Computed values: elastic constant C11 and shear modulus of crystals of three elements

Calculations with LDA in ABINIT 10.8.3 gave the elastic constant C11 and shear modulus of 15 crystals of three elements. These values are collected in the table.

| crystal | structure | C11 (GPa) | shear modulus (GPa) |
|---|---|---|---|
| LiAgS | half-Heusler | 98.4 | 24 |
| GaAlN2 | R-3m | 578.1 | 191 |
| NbFeAs | half-Heusler | 372.5 | 107 |
| LiZnP | half-Heusler | 145.1 | 59 |
| LiBeSb | P4/nmm | 130.1 | 25 |
| ZrCoP | half-Heusler | 335.5 | 93 |
| InAlN2 | R-3m | 434.2 | 143 |
| LiCdBi | half-Heusler | 59.0 | 19 |
| LiZnAs | half-Heusler | 119.5 | 48 |
| Ta2PbO6 | P-31m | 261.7 | 49 |
| ScAlN2 | R-3m | 502.1 | 172 |
| NaLi2As | Heusler | 70.9 | 31 |
| NbFeBi | half-Heusler | 315.9 | 64 |
| LiZnN | half-Heusler | 316.7 | 102 |
| ScAl2N3 | I-4m2 | 346.8 | 72 |

In most pairs of crystals, the one with the higher elastic constant C11 also has the higher shear modulus. Check ScAl2N3 and LiZnN for yourself. ScAl2N3 has the higher elastic constant C11 (346.8 GPa, against 316.7 GPa for LiZnN), yet its shear modulus (72 GPa) is lower than that of LiZnN (102 GPa). The shear modulus falls steadily down the group: LiZnN 102 GPa, LiZnP 59 GPa, LiZnAs 48 GPa. In shear modulus, GaAlN2 leads the table with 191 GPa. LiCdBi comes last with 19 GPa.